For 16 crystals that contain magnesium, the volume per atom and density were calculated with CHGNet 0.3.0+D3(BJ), using the chgnet package, and are collected in the following table. Do not count the mean atomic mass among the results. You can work it out from the formula.

```
crystal,structure,volume per atom (Å³),density (g/cm³),mean atomic mass (u)
MgTe,rock salt,25.31,5.0,75.95
MgZnCl4,C2/m,21.74,2.9,38.58
Mg2ZnO3,Immm,9.51,4.7,27.00
MgBe2P2,P-3m1,13.76,2.5,20.86
MgSn5O6,P4mm,16.66,5.9,59.49
MgZnSeS,P3m1,22.56,3.7,50.18
MgZnSeS,R3m,22.59,3.7,50.18
MgSiN2,Pna2_1,10.55,3.2,20.10
Mg3Te2Se,P3m1,30.28,3.7,67.85
MgZn5O6,P3m1,12.08,5.1,37.27
MgZnTe2,R3m,30.47,4.7,86.22
Mg2SeS,P3m1,23.95,2.8,39.91
KMgNiIO6,P312,15.00,3.8,34.50
Mg2ZnCdTe4,P-42m,32.10,4.8,92.10
Mg2PbN2,P-3m1,14.06,6.7,56.76
SrMg2N2,P-3m1,14.06,3.9,32.85
```

Start with the extremes. Mg2ZnCdTe4 has the largest volume per atom in the table, at 32.10 Å³. Mg2ZnO3 has the smallest, at 9.51 Å³. A rough rule holds in this set. A higher mean atomic mass tends to come with a larger volume per atom. Treat it as a tendency only.

Not every pair follows the trend. For MgSn5O6 the mean atomic mass is 59.49 u and the volume per atom is 16.66 Å³. For Mg2SeS they are 39.91 u and 23.95 Å³. So MgSn5O6 has the higher mean atomic mass, but its volume per atom is smaller. Compare two groups. Group one: the 4 crystals that contain tellurium, with a mean volume per atom of 29.54 Å³. Group two: the rest, with 16.38 Å³.